### Summary of density, mean nearest-neighbour distance and formation energy for crystals that contain aluminium

For 13 crystals that contain aluminium, the density, mean nearest-neighbour distance and formation energy were calculated in GPAW 26.7.0 with PBEsol, and the table collects the results. The mean atomic mass was derived from the formula rather than computed.

| crystal | structure | density (g/cm³) | mean nearest-neighbour distance (Å) | mean atomic mass (u) | formation energy (eV/atom) |
|---|---|---|---|---|---|
| HfTa8AlC6 | P-6m2 | 13.8 | 2.284 | 107.82 | -0.6027 |
| Al6RhIr5 | P4/mmm | 12.7 | 2.586 | 102.16 | -0.9349 |
| Al3Cu3Ir2 | P-6m2 | 9.5 | 2.444 | 82.00 | -0.3018 |
| Al8NiRhIr2 | C222 | 6.8 | 2.526 | 63.49 | -0.5757 |
| Cr2AlC | P6_3/mmc | 5.5 | 2.119 | 35.75 | -0.2242 |
| AlIn5As6 | Cm | 5.4 | 2.557 | 87.55 | -0.2378 |
| AlIn2Sb2As | I-4m2 | 5.2 | 2.661 | 95.84 | -0.1261 |
| AlGaSbAs | Pm | 4.7 | 2.514 | 73.35 | -0.2119 |
| Ti2TaAl12Mo | P4/mmm | 4.7 | 2.691 | 43.53 | -0.3611 |
| TaMnAl10 | P312 | 4.6 | 2.698 | 42.14 | -0.1554 |
| Al4Sb2AsP | Cm | 3.8 | 2.473 | 57.17 | -0.2807 |
| Al4Cu | Ccce | 3.4 | 2.446 | 34.29 | 0.0079 |
| Al2P3 | C2/m | 2.6 | 2.312 | 29.38 | 0.0498 |

Where the density was higher, the formation energy was usually lower. This did not hold for AlIn2Sb2As and Al4Sb2AsP. AlIn2Sb2As had a higher density (5.2 g/cm³, against 3.8 g/cm³ for Al4Sb2AsP), and yet its formation energy was higher: -0.1261 eV/atom against -0.2807 eV/atom. Another pair that did not follow the tendency was Cr2AlC and Ti2TaAl12Mo. Cr2AlC had the higher density (5.5 g/cm³ versus 4.7 g/cm³), but its formation energy was higher, at -0.2242 eV/atom against -0.3611 eV/atom. Taken as a group, the 3 crystals that contain iridium averaged -0.6041 eV/atom in formation energy, the remaining ones -0.2142 eV/atom.